Electronic permittivity and density, calculated with PBEsol in VASP 6.6.1, for 10 crystals that contain oxygen. Values are below.

\begin{tabular}{lrrr}
\hline
crystal & structure & electronic relative permittivity & density (g/cm³) \\
\hline
ZrTi2O6 & P-3m1 & 8.36 & 5.4 \\
La2SO2 & P-3m1 & 5.38 & 5.9 \\
NaTaO3 & P4/mbm & 5.33 & 7.0 \\
Ca2TiSnO6 & I4/m & 4.98 & 4.8 \\
NaAgH2O2 & Pma2 & 4.01 & 4.5 \\
Na3S2O & P3 & 3.72 & 2.2 \\
InBO3 & R-3c & 3.69 & 5.5 \\
Mg2TiO4 & P-3m1 & 3.48 & 3.4 \\
KPH2SeO3 & Cm & 3.01 & 2.8 \\
SrCO3 & Pnma & 2.82 & 3.8 \\
\hline
\end{tabular}

Largest value of density is for NaTaO3 (7.0 g/cm³). Smallest is for Na3S2O (2.2 g/cm³). Trend: higher electronic permittivity, higher density. It holds for most rows, not all. One case that does not fit: Na3S2O against SrCO3. The electronic permittivity of Na3S2O is higher (3.72 against 2.82). Its density is lower (2.2 g/cm³ against 3.8 g/cm³). Close in electronic permittivity, not in density. Na3S2O: 3.72 and 2.2 g/cm³. InBO3: 3.69 and 5.5 g/cm³.

Whether each of these crystals can be made is open. These calculations don't answer it, and some crystals exist only on paper.